# Screening results: mean nearest-neighbour distance, formation energy and density for crystals of space group Cmme

Using VASP with PBEsol, we computed the mean nearest-neighbour distance, formation energy and density for a set of 7 crystals of space group Cmme, listed in the table that follows.

```
crystal   mean nearest-neighbour distance (Å)  formation energy (eV/atom)  density (g/cm³)
Al4CuPt                                2.5798                       -0.42              6.6
Hf4CN2                                 2.2203                       -1.43             13.5
Cd3AsP                                 2.6727                        0.14              6.1
NaLi3Se2                               2.4297                       -0.91              2.0
Li3InO2                                1.9302                       -1.29              3.4
Li3TlSe2                               2.4951                       -0.67              3.4
CaAgO2                                 2.1896                       -1.65              5.7
```

Crystals with a higher formation energy mostly have a larger mean nearest-neighbour distance as well, though the trend is not strict. Compare Li3InO2 with Hf4CN2: the formation energy is higher for Li3InO2 (-1.29 eV/atom against -1.43 eV/atom), while the mean nearest-neighbour distance is smaller (1.9302 Å against 2.2203 Å). At the top of the range, the mean nearest-neighbour distance of Cd3AsP is largest, at 2.6727 Å. At the bottom sits Li3InO2, with 1.9302 Å.